Minimum optical phonon frequency and elastic constant C33, computed for crystals of space group P3_221

So what's in the table: 6 crystals of space group P3_221, with minimum optical phonon frequency and elastic constant C33 for each, worked out using PBE in VASP.

| crystal | min. optical phonon at Γ (cm⁻¹) | C33 (GPa) |
|---|---|---|
| GeO2 | 111.5 | 94 |
| SiO2 | 112.3 | 88 |
| Te | 82.0 | 63 |
| Se | 86.8 | 71 |
| S | 47.9 | 93 |
| SnO2 | 94.1 | 44 |

As far as this table goes, minimum optical phonon frequency and elastic constant C33 look unrelated. Minimum optical phonon frequency decreases step by step as one element moves down its group: SiO2 112.3 cm⁻¹, GeO2 111.5 cm⁻¹, SnO2 94.1 cm⁻¹.

SiO2 has the highest minimum optical phonon frequency here, 112.3 cm⁻¹. At the other end is S, with 47.9 cm⁻¹. The 3 crystals that contain oxygen have a mean minimum optical phonon frequency of 106.0 cm⁻¹, the rest 72.2 cm⁻¹.